The band gaps of 6 crystals of space group R3 were computed at the PBE level with Quantum ESPRESSO 7.5. The table below collects the results. All structures used here had been relaxed beforehand with LDA. The mean atomic mass was not a result of the calculations. It followed directly from the formula.

```
crystal	mean atomic mass (u)	band gap (eV)
Li7TaO6	23	4.61
Sc2AlBiO6	42	2.79
ScAl2GaO6	26	4.85
MgTiBi2O6	59	2.68
Li7TaSe6	50	0.80
NaLiNb2O6	31	4.10
```

The largest band gap was found for ScAl2GaO6, at 4.85 eV. The smallest band gap belonged to Li7TaSe6, at 0.80 eV. A larger band gap generally went together with a lower mean atomic mass. ScAl2GaO6 was an exception when compared with Li7TaO6. Its band gap was larger, 4.85 eV against 4.61 eV, and yet its mean atomic mass was higher, 26 u against 23 u.